Below are lattice parameter a and density for 9 crystals of space group Pm-3n. Every value is a calculated result. The calculations used PW91 and were run in SIESTA 5.4.2.

\begin{tabular}{lrr}
\hline
crystal & a (Å) & density (g/cm³) \\
\hline
Nb3Sn & 5.333 & 8.7 \\
Ta3Si & 5.131 & 14.0 \\
Nb3Si & 5.123 & 7.6 \\
TaMo3 & 5.115 & 11.6 \\
Nb3Ge & 5.175 & 8.4 \\
MgO & 5.669 & 2.2 \\
Mo3Si & 4.923 & 8.8 \\
V3Si & 4.718 & 5.7 \\
TaNb3 & 5.302 & 10.2 \\
\hline
\end{tabular}

No clear tendency links the lattice parameter a to the density in these data. The series Nb3Si 7.6 g/cm³, Nb3Ge 8.4 g/cm³, Nb3Sn 8.7 g/cm³ replaces one element by the next one down its group. Each step raises the density.